The band gaps of 15 crystals of space group C222_1 appear in the table that follows. They come from calculations with HSE06@PBE, carried out in GPAW. The crystal structures had been relaxed beforehand with PBE. Unlike the other columns, the mean atomic mass needs no calculation beyond the formula itself.

```
crystal     band gap (eV)  mean atomic mass (u)
Li2AlGaO4           5.516                 21.82
AlGa2In2N5          1.646                 46.61
MgZn2O3             3.190                 33.84
SnO2                3.696                 50.24
Zn5Te2SeS2          1.798                 72.52
Ga3AsP2             1.871                 57.67
GeO2                5.118                 34.88
Cd2HgTe3            0.726                134.70
SiO2                7.344                 20.03
SiPbO4              2.851                 49.88
AlGaBN3             4.243                 24.92
CO2                 9.224                 14.67
SnSiO4              4.731                 35.13
AlGa2P3             2.313                 43.23
SiCO4               8.395                 17.35
```

The mean atomic mass and the band gap broadly move in opposite directions: the crystals with a higher mean atomic mass are, for the most part, those with a smaller band gap. This does not hold for every pair. Although the mean atomic mass of SnO2 (50.24 u) is higher than that of AlGa2P3 (43.23 u), the band gap of SnO2 is larger: 3.696 eV against 2.313 eV.